### Maximum shift of a host atom, outward shift of the neighbours and maximum gap near the Fermi level across point defects in crystals that contain aluminium

This table lists 9 point defects in crystals that contain aluminium. For each one it gives the maximum shift of a host atom, outward shift of the neighbours and maximum gap near the Fermi level. All values were calculated with PBEsol in VASP 6.6.1.

| crystal | crystal structure | defect | max. shift of a host atom (Å) | mean outward shift of neighbours (Å) | max. gap near the Fermi level (eV) |
|---|---|---|---|---|---|
| Sc3Al2N5 | R-3m | N vacancy (site 1 of 3), cell of 39 atoms | 0.08 | 0.06 | 0.3 |
| InAlSb2 | P-4m2 | Al vacancy, cell of 31 atoms | 0.39 | -0.37 | 0.4 |
| Al2GaN3 | Cmc2_1 | N-on-Ga antisite, cell of 24 atoms | 0.25 | 0.02 | 0.5 |
| Al2InSb3 | P3m1 | Al vacancy (site 2 of 2), cell of 23 atoms | 0.39 | -0.28 | 0.5 |
| Al5InSb6 | C222 | Al vacancy (site 2 of 3), cell of 23 atoms | 0.36 | -0.26 | 0.7 |
| GaAl3N4 | Pm-3m | N-on-Al antisite, cell of 32 atoms | 0.22 | 0.06 | 1.1 |
| YAl6GaN8 | Pm | Ga-on-Al antisite (site 1 of 6), cell of 32 atoms | 0.06 | 0.04 | 2.7 |
| MgAlInO4 | Imma | Al-on-In antisite, cell of 28 atoms | 0.20 | -0.19 | 2.8 |
| Na2AlGaO4 | Pc | O vacancy (site 4 of 4), cell of 31 atoms | 0.28 | -0.25 | 3.0 |

Put the outward shift of the neighbours next to the maximum shift of a host atom. Mostly, when one goes up, the other goes down. Here's an exception. The outward shift of the neighbours of the N-on-Al antisite in GaAl3N4, 0.06 Å, is larger than the 0.04 Å of the Ga-on-Al antisite in YAl6GaN8. Even so, the maximum shift of a host atom of the N-on-Al antisite in GaAl3N4 is larger: 0.22 Å, where the Ga-on-Al antisite in YAl6GaN8 has 0.06 Å. Average the maximum shift of a host atom over the 3 crystals that contain antimony. You get 0.38 Å. Over the rest, 0.18 Å.